The table below lists the change in volume per atom, distance to the site's neighbours, density of states near the Fermi level and substitution energy of 18 phosphorus-doped crystals, calculated with r2SCAN in the unnamed plane-wave code.

| crystal | crystal structure | defect | change in volume (%) | mean distance to neighbours (Å) | DOS within 0.4 eV of the Fermi level (states/eV per atom) | substitution energy (eV) |
|---|---|---|---|---|---|---|
| Ti3AlC | Pm-3m | P-doped, cell of 35 atoms | 3.444 | 2.2648 | 0.7 | 1.71 |
| HfTi4N5 | R-3m | P-doped, cell of 40 atoms | 3.027 | 2.3177 | 0.4 | 3.80 |
| RuO2 | P4_2/mnm | P-doped, cell of 24 atoms | 4.450 | 2.1374 | 0.6 | 3.65 |
| Si5Pb3 | Pmm2 | P-doped, cell of 32 atoms | 0.776 | 2.4987 | 0.3 | -0.23 |
| NbMo3C2N2 | P3m1 | P-doped, +1.2% biaxial strain in the (0001) plane, cell of 32 atoms | 1.412 | 2.3542 | 0.3 | 1.72 |
| HfTa3C4 | R-3m | P-doped, +3% biaxial strain in the (111) plane, cell of 32 atoms | 1.509 | 2.4545 | 0.3 | 1.10 |
| Si5C | I-4m2 | P-doped, cell of 54 atoms | -0.433 | 2.2753 | 0.1 | -0.27 |
| Cu4O3 | I4_1/amd | P-doped, cell of 28 atoms | 4.896 | 2.1101 | 0.2 | 3.39 |
| Zr4HfC2N3 | Cm | P-doped, cell of 30 atoms | 2.869 | 2.4671 | 0.2 | 1.36 |
| Hf2Ti4C3N3 | Cm | P-doped, cell of 24 atoms | 4.125 | 2.3319 | 0.3 | 1.47 |
| Fe2O3 | R-3c | P-doped, cell of 40 atoms | 14.692 | 2.1213 | 0.3 | -0.43 |
| Ge3Sn5 | P-43m | P-doped, cell of 32 atoms | 0.267 | 2.6592 | 0.1 | 0.33 |
| La2C3 | I-43d | P-doped, cell of 40 atoms | 2.532 | 1.7862 | 0.5 | -1.32 |
| ThSiS | I4/mmm | P-doped, cell of 30 atoms | 0.321 | 2.8909 | 0.2 | 1.68 |
| Ti2AlN | P6_3/mmc | P-doped, cell of 32 atoms | 3.608 | 2.2521 | 0.4 | 3.57 |
| MoN | P6_3/mmc | P-doped, cell of 32 atoms | 3.060 | 2.3096 | 0.4 | 1.87 |
| Zr2W2C3 | R3m | P-doped, cell of 28 atoms | 3.319 | 2.4434 | 0.4 | 0.99 |
| GeSn7 | P-43m | P-doped, cell of 32 atoms | 0.201 | 2.6774 | 0.1 | 0.48 |

Reading down the distance to the site's neighbours column, the largest value is that of P-doped ThSiS, 2.8909 Å, and the smallest value is that of P-doped La2C3, 1.7862 Å. Crystals with a larger distance to the site's neighbours tend to have a smaller change in volume per atom. An exception: P-doped Zr4HfC2N3 has a larger distance to the site's neighbours than P-doped Si5C (2.4671 Å and 2.2753 Å), but the change in volume per atom of P-doped Zr4HfC2N3, 2.869 %, is larger than that of P-doped Si5C, -0.433 %.